Worked example: work function and density of states near the Fermi level of films with (10-10) faces

We look at 8 films with (10-10) faces. The table gives their work function and density of states near the Fermi level. The values were calculated in VASP with r2SCAN+rVV10. The crystal structures were relaxed beforehand with r2SCAN.

| crystal | crystal structure | film | work function (eV) | DOS within 0.2 eV of the Fermi level (states/eV per atom) |
|---|---|---|---|---|
| NiSe(10-10) | NiAs type | 15.8 Å | 5.24 | 0.633 |
| AlP(10-10) | NiAs type | 18.6 Å | 5.99 | 0.150 |
| Pd6Si2Ge(10-10) | P-62m | 22.7 Å | 4.75 | 0.204 |
| IrRu(10-10) | P-3m1 | 9.4 Å | 5.22 | 1.288 |
| RhB(10-10) | NiAs type | 11.6 Å | 4.45 | 0.186 |
| NbN(10-10) | NiAs type | 12.8 Å | 3.79 | 0.347 |
| RhPb(10-10) | P6/mmm | 18.0 Å | 4.10 | 0.532 |
| ZrTi2N3(10-10) | P-3m1 | 8.0 Å | 4.10 | 0.448 |

IrRu(10-10) has the highest density of states near the Fermi level in the table, 1.288 states/eV per atom. The lowest density of states near the Fermi level belongs to AlP(10-10), with 0.150 states/eV per atom. Compare the density of states near the Fermi level with the work function. No clear pattern appears.